None of the numbers below were measured. The volume per atom and density of these 21 crystals of space group P6_3/mmc were calculated with PBE in the unnamed plane-wave code. The mean atomic mass is simply worked out from the formula, not calculated like the other properties.

| crystal | volume per atom (Å³) | density (g/cm³) | mean atomic mass (u) |
|---|---|---|---|
| Li | 20.3 | 0.6 | 7 |
| LiBe | 17.8 | 0.7 | 8 |
| Na2CO3 | 12.8 | 2.3 | 18 |
| CaBC | 10.4 | 3.4 | 21 |
| NaF | 13.1 | 2.7 | 21 |
| SiO | 17.3 | 2.1 | 22 |
| ZrAl2N3 | 10.1 | 5.1 | 31 |
| As2F | 16.2 | 5.8 | 56 |
| SiGe2 | 17.9 | 5.3 | 58 |
| AgPdCl3 | 23.9 | 4.5 | 64 |
| HfBO | 17.3 | 6.6 | 68 |
| GaTlS3 | 22.2 | 5.5 | 74 |
| AuS2 | 18.7 | 7.7 | 87 |
| AgAs | 24.0 | 6.3 | 91 |
| HfN | 11.8 | 13.6 | 96 |
| Ga2Tl | 23.9 | 8.0 | 115 |
| BeIr3 | 13.4 | 18.1 | 146 |
| Ta2Ru | 16.9 | 15.2 | 154 |
| Rh2Ir3 | 14.4 | 18.0 | 156 |
| Ir2Ru | 14.3 | 18.8 | 162 |
| Ta | 18.8 | 16.0 | 181 |

No crystal in the table exceeds the volume per atom of AgAs, at 24.0 Å³, and none falls below that of ZrAl2N3, at 10.1 Å³. Sorting the crystals by volume per atom does not bring any clear order to their mean atomic masses.